I calculated the mean nearest-neighbour distance, density and net spin moment per atom of 11 crystals that contain palladium with PBE, using the unnamed code, and the values are collected in the table below. The mean atomic mass I list is simply worked out from the formula of each crystal.

```
crystal              mean nearest-neighbour distance (Å)  density (g/cm³)  mean atomic mass (u)  net moment per atom (μB)
Mn2PdIr (P4/mmm)                                   2.664            12.02                 102.1                     0.000
Fe3Co4Pd5 (Pmmm)                                   2.607             9.80                  77.9                     1.479
MnPd2Sb (Pm-3m)                                    2.736             9.41                  97.4                     1.083
Ni3Pd (Fm-3m)                                      2.514             9.58                  70.6                     0.542
CaCoPdAs2 (I-4m2)                                  2.614             6.53                  71.1                     0.000
MnPd3 (Cu3Au type)                                 2.773            10.30                  93.5                     1.147
Co10AgPd3 (Pm)                                     2.493             9.62                  72.6                     1.292
Mn2AuPd (Pmmm)                                     2.723            11.25                 103.3                     0.000
Fe2CoPd (Amm2)                                     2.511             9.04                  69.3                     1.895
In4Co5NiAgPd (Pmm2)                                2.566             8.30                  85.6                     0.537
FePdB2 (I-4m2)                                     2.000             8.27                  46.0                     0.214
```

Where the density is higher, the mean atomic mass is mostly higher as well. Fe3Co4Pd5 and MnPd2Sb don't fit the trend. Although Fe3Co4Pd5 has the higher density (9.80 g/cm³ versus 9.41 g/cm³), its mean atomic mass is lower: 77.9 u against 97.4 u.

For MnPd2Sb the volume per atom is 17.2 Å³, against 13.2 Å³ for Fe3Co4Pd5. That is what makes MnPd2Sb less dense, even with its heavier atoms. Ni3Pd and In4Co5NiAgPd likewise do not fit. Although the density of Ni3Pd is higher (9.58 g/cm³ versus 8.30 g/cm³), Ni3Pd has a mean atomic mass of 70.6 u, which is lower than the 85.6 u I got for In4Co5NiAgPd. I should explain why In4Co5NiAgPd is less dense than Ni3Pd when its atoms are heavier. Its volume per atom is 17.1 Å³, compared with 12.2 Å³ for Ni3Pd, and that outweighs the extra mass. I get the highest density for Mn2PdIr (12.02 g/cm³) and the lowest density for CaCoPdAs2 (6.53 g/cm³).